**Table of band gaps for crystals that contain copper**

What follows is a table of band gaps for 14 crystals that contain copper, computed with HSE06 in VASP 6.6.1. The crystal structures themselves had been relaxed beforehand with a different method, PBEsol. Unlike the other columns, the mean atomic mass is simply worked out from the formula and is not a computed result.

```
crystal     structure  mean atomic mass (u)  band gap (eV)
LiCu3O2          R-3m                 38.26           2.65
NaCuS          P4/nmm                 39.53           1.66
GaCuO2       P6_3/mmc                 41.32           2.47
AlInCu2O4        C2/m                 41.61           2.40
InCuF4           C2/m                 42.39           0.79
YInCu2O4         C2/m                 49.35           2.53
GaIn3Cu4O8       C2/m                 49.77           1.76
Cu3P2        P4_2/nmc                 50.52           0.00
Cu2S             R-3m                 53.05           1.87
BaCu2S2        I4/mmm                 65.71           1.34
Cu3BiSe4         C2/m                 89.44           0.00
CuAg2SbSe4       Fmm2                 89.62           0.00
Cu3Bi           Fm-3m                 99.90           0.00
Cu3SbTe4         Pmm2                102.85           0.00
```

There is a tendency for a higher mean atomic mass to go with a smaller band gap. It is a tendency, not a strict rule. Compare YInCu2O4 with NaCuS: the mean atomic mass is 49.35 u for YInCu2O4 and 39.53 u for NaCuS, so YInCu2O4 has the higher mean atomic mass. Even so, its band gap of 2.53 eV is larger than the 1.66 eV of NaCuS. If you separate out the 5 crystals that contain oxygen, their mean band gap is 2.36 eV, compared with 0.63 eV for the rest. Keep in mind that calculations like these don't tell us whether all of these crystals can actually be made. Some of them exist only on paper.